For 16 sheets that contain oxygen the calculated mean nearest-neighbour distance and band gap are given below. The calculations used rev-vdW-DF2 and were run in VASP.

| crystal | form | mean nearest-neighbour distance (Å) | band gap (eV) |
|---|---|---|---|
| CoO2 | parallel, O over a deeper O | 1.87 | 0.000 |
| CoI2O8 | single layer | 1.83 | 0.000 |
| CuSn3O4 | 2 layers | 2.06 | 0.000 |
| AlGaO3 | 3 layers | 1.84 | 0.000 |
| CuSnO2 | 4 layers | 2.02 | 0.000 |
| ZrSO | 2 layers | 2.28 | 0.175 |
| ZnPbO2 | single layer | 2.15 | 0.407 |
| NiPtO4 | 2 layers | 1.92 | 0.458 |
| CdSn5O6 | 2 layers | 2.19 | 0.621 |
| WBr2O2 | 2 layers | 2.09 | 0.638 |
| AgNO2 | 2 layers | 1.47 | 1.008 |
| SnPbO2 | 3 layers | 2.28 | 1.062 |
| WO2 | 2 layers | 2.05 | 1.226 |
| CdPb3O4 | 2 layers | 2.30 | 1.322 |
| GeO | 2 layers | 2.08 | 1.476 |
| MoO3 | 3 layers | 1.77 | 1.706 |

Across these crystals, the mean nearest-neighbour distance does not follow the band gap in any obvious way.